We calculated the minimum optical phonon frequency, minimum direct gap and maximum zone-centre phonon frequency without LO shift of 8 crystals of three elements with r2SCAN, using VASP. The values are collected below.

```
crystal,min. optical phonon at Γ (cm⁻¹),minimum direct gap (eV),"max. phonon at Γ, no LO shift (cm⁻¹)"
Sn2PbTe3 (P-3m1),-33.5,0.4,130.85
Cd3SeS2 (P3m1),32.7,1.2,292.22
Al3InN4 (P3m1),99.2,1.8,836.12
HfGeO4 (Cmmm),141.2,2.2,827.50
ZrSiC2 (R3m),144.1,1.3,777.96
Mg2ZrO4 (spinel),163.3,5.6,774.22
Zr2N2O (I4/mmm),168.2,2.4,759.88
TiPtGe (half-Heusler),196.2,2.0,251.40
```

Of all entries, Mg2ZrO4 reaches the largest minimum direct gap with 5.6 eV, while Sn2PbTe3 stays at 0.4 eV, the smallest value listed. The minimum direct gap mostly follows the minimum optical phonon frequency. A crystal whose minimum optical phonon frequency is higher usually also has a larger minimum direct gap. The tendency does not hold for TiPtGe and Mg2ZrO4. With a minimum optical phonon frequency of 196.2 cm⁻¹ against 163.3 cm⁻¹, TiPtGe still has a minimum direct gap of 2.0 eV, which is smaller than the 5.6 eV of Mg2ZrO4. Among the 3 crystals that contain oxygen, the minimum direct gap averages 3.4 eV. The other crystals average 1.3 eV.

The table lists imaginary phonon frequencies as negative numbers. Where one appears, the structure is not stable in this form.